All 11 crystals that contain tungsten in the table were run through VASP with r2SCAN+rVV10 to obtain their volume per atom, density and formation energy.

| crystal | structure | volume per atom (Å³) | density (g/cm³) | formation energy (eV/atom) |
|---|---|---|---|---|
| Ir3W | P6_3/mmc | 14.4 | 21.93 | −0.36 |
| Re3WTe7S | Pm | 24.9 | 9.27 | −0.07 |
| WTeS | R3m | 21.4 | 8.90 | −0.45 |
| V2FeW | Heusler | 13.0 | 10.94 | 0.02 |
| NbWS4 | Cm | 18.7 | 6.00 | −1.12 |
| WMo3Te7Se | Pm | 25.6 | 7.81 | −0.28 |
| W3MoTe4Se4 | Pm | 24.6 | 8.30 | −0.34 |
| Ba2ZnWO6 | Fm-3m | 13.3 | 7.74 | −2.79 |
| TaWSeS3 | C2/m | 19.5 | 7.64 | −1.01 |
| ZrWTeSe3 | P-3m1 | 24.4 | 7.26 | −0.82 |
| W2Se3S | Pmn2_1 | 20.1 | 8.79 | −0.69 |

Looking down the density column, the values run from 6.00 g/cm³ for NbWS4 to 21.93 g/cm³ for Ir3W. There is a general tendency for a higher formation energy to come with a higher density. An exception is WMo3Te7Se against WTeS. Its formation energy is higher (−0.28 eV/atom against −0.45 eV/atom), yet its density is lower (7.81 g/cm³ against 8.90 g/cm³).